Results for chlorine-doped crystals: substitution energy, maximum gap near the Fermi level, distance to the site's neighbours and change in volume per atom

The table lists the substitution energy, maximum gap near the Fermi level, distance to the site's neighbours and change in volume per atom of 8 chlorine-doped crystals, calculated with PBE+D3(BJ) in GPAW.

| crystal | crystal structure | defect | substitution energy (eV) | max. gap near the Fermi level (eV) | mean distance to neighbours (Å) | change in volume (%) |
|---|---|---|---|---|---|---|
| HfSe2 | CdI2 type | Cl-doped, −0.75% biaxial strain in the (0001) plane, cell of 27 atoms | -0.65 | 0.334 | 2.68 | 0.14 |
| HfSnSe4 | P-3m1 | Cl-doped, cell of 24 atoms | -0.55 | 0.377 | 2.68 | -0.86 |
| Mo2SeS3 | P-3m1 | Cl-doped, cell of 36 atoms | 1.12 | 0.407 | 2.48 | -0.70 |
| MoS2 | P6_3/mmc | Cl-doped, +1.5% biaxial strain in the (0001) plane, cell of 24 atoms | 1.19 | 0.419 | 2.52 | 0.05 |
| W2SeS3 | P3m1 | Cl-doped, cell of 24 atoms | 0.92 | 0.554 | 2.50 | -1.04 |
| W4SeS7 | Cm | Cl-doped, cell of 24 atoms | 1.65 | 0.634 | 2.52 | -0.08 |
| Sb4Se3SI4 | Pm | Cl-doped, cell of 24 atoms | 0.28 | 1.275 | 2.87 | 0.16 |
| Ge2CO2 | I-4m2 | Cl-doped, −0.5% biaxial strain in the (001) plane, cell of 25 atoms | 2.54 | 1.505 | 2.33 | 10.70 |

Where the substitution energy is higher, the distance to the site's neighbours is usually smaller. Cl-doped W4SeS7 has a higher substitution energy than Cl-doped Mo2SeS3, 1.65 eV against 1.12 eV, but a larger distance to the site's neighbours, 2.52 Å against 2.48 Å. This runs against the trend. In the table, Cl-doped HfSe2 has the lowest substitution energy, -0.65 eV, and Cl-doped Ge2CO2 the highest, 2.54 eV.